For 7 crystals that contain titanium, the minimum direct gap, mean nearest-neighbour distance and formation energy were calculated with rev-vdW-DF2, using VASP, and are listed below. Some of these crystals exist only on paper. Calculations like these do not show which of them can be made.

| crystal | structure | minimum direct gap (eV) | mean nearest-neighbour distance (Å) | formation energy (eV/atom) |
|---|---|---|---|---|
| ZrTi2Pb3O9 | P4mm | 2.028 | 2.0584 | −2.58 |
| MgTiS3 | P4mm | 1.222 | 2.3272 | −1.16 |
| TiCdCl6 | R-3m | 1.895 | 2.3957 | −1.43 |
| TiPt2S6 | P-31m | 0.699 | 2.4111 | −0.73 |
| Zr2HfTiS8 | P3m1 | 0.412 | 2.5271 | −1.64 |
| ZrTiPtSe6 | R3 | 0.498 | 2.5781 | −0.90 |
| TiSn3Se5S3 | P3m1 | 0.353 | 2.6296 | −0.59 |

As a tendency, the crystals with the larger minimum direct gaps have the smaller mean nearest-neighbour distances. TiCdCl6 and MgTiS3 depart from this tendency. The minimum direct gap of TiCdCl6 is larger (1.895 eV against 1.222 eV), but its mean nearest-neighbour distance is larger (2.3957 Å against 2.3272 Å). The mean nearest-neighbour distance ranges from 2.0584 Å for ZrTi2Pb3O9 to 2.6296 Å for TiSn3Se5S3.